# Calculated elastic constant C11 and lattice thermal conductivity at 300 K of crystals that contain selenium

We list below the elastic constant C11 and lattice thermal conductivity at 300 K of 6 crystals that contain selenium. None of these numbers is measured: all come from PET-OMAD-S calculations run in UPET 0.3.1.

| crystal | C11 (GPa) | lattice thermal conductivity at 300 K (W/(m K)) |
|---|---|---|
| GeSe (R3m) | 98.7 | 4.22 |
| CdAg2GeSe4 (I-42m) | 64.5 | 0.69 |
| MgCdSeS (P3m1) | 73.7 | 7.94 |
| Be4Te3Se (P-4m2) | 125.4 | 46.53 |
| GaCd2AgSe4 (I-42m) | 68.5 | 2.69 |
| Zn2HgTe2Se (I-4m2) | 80.7 | 1.42 |

Of all the crystals in the table, Be4Te3Se has the highest elastic constant C11, 125.4 GPa, and CdAg2GeSe4 the lowest, 64.5 GPa. On the whole, the lattice thermal conductivity at 300 K is higher where the elastic constant C11 is higher, although this is a tendency and not a strict rule. GeSe and MgCdSeS go against the tendency. Although the elastic constant C11 of GeSe is higher (98.7 GPa versus 73.7 GPa), its lattice thermal conductivity at 300 K is lower than that of MgCdSeS (4.22 W/(m K) versus 7.94 W/(m K)). Averaged over the 3 crystals that contain cadmium, the elastic constant C11 is 68.9 GPa, compared with 101.6 GPa for the remaining crystals.